I have now computed density and volume per atom for 14 crystals of three elements with vdW-DF-cx, running SIESTA, and the results are collected in the following table. The mean atomic mass in the table is not a calculated result. It follows directly from the formula of each crystal.

```
crystal           structure  mean atomic mass (u)  density (g/cm³)  volume per atom (Å³)
TaCr5N6               P-6m2                  43.7            8.580                  8.47
Li2ZnO2              P2_1/c                  22.3            3.573                 10.34
SrZrO3     cubic perovskite                  45.4            5.317                 14.17
HfPbO3                 P4mm                  86.7           10.146                 14.20
TaWS4                 P-3m1                  82.2            7.488                 18.22
InCu2Sb               P-6m2                  90.9            8.045                 18.77
As4SeS                   Pc                  68.5            5.073                 22.41
WMoTe4                P-6m2                 131.7            8.710                 25.11
LaIO                 P4/nmm                  93.9            6.091                 25.61
Ga2Ge3Te6               R3m                 102.1            6.142                 27.60
In2SeS                P-6m2                  85.2            5.008                 28.24
Cd2HgSe3              I-4m2                 110.4            6.221                 29.47
Hg6Se5S                P3m1                 135.9            7.624                 29.59
CsCdSb               P4/nmm                 122.4            5.681                 35.77
```

The volume per atom ranges from 8.47 Å³ for TaCr5N6 to 35.77 Å³ for CsCdSb. As far as I can see, the volume per atom tends to follow the mean atomic mass: where the mean atomic mass is higher, the volume per atom is usually larger too. The trend does not hold for HfPbO3 and As4SeS. Although the mean atomic mass of HfPbO3 is higher (86.7 u compared with 68.5 u), its volume per atom of 14.20 Å³ is smaller than the 22.41 Å³ of As4SeS. HfPbO3 and In2SeS have nearly the same mean atomic mass (86.7 u and 85.2 u), yet their volume per atom differs clearly, at 14.20 Å³ against 28.24 Å³. I split the table: the mean volume per atom is 16.08 Å³ for the 4 crystals that contain oxygen and 24.36 Å³ for the remaining ones.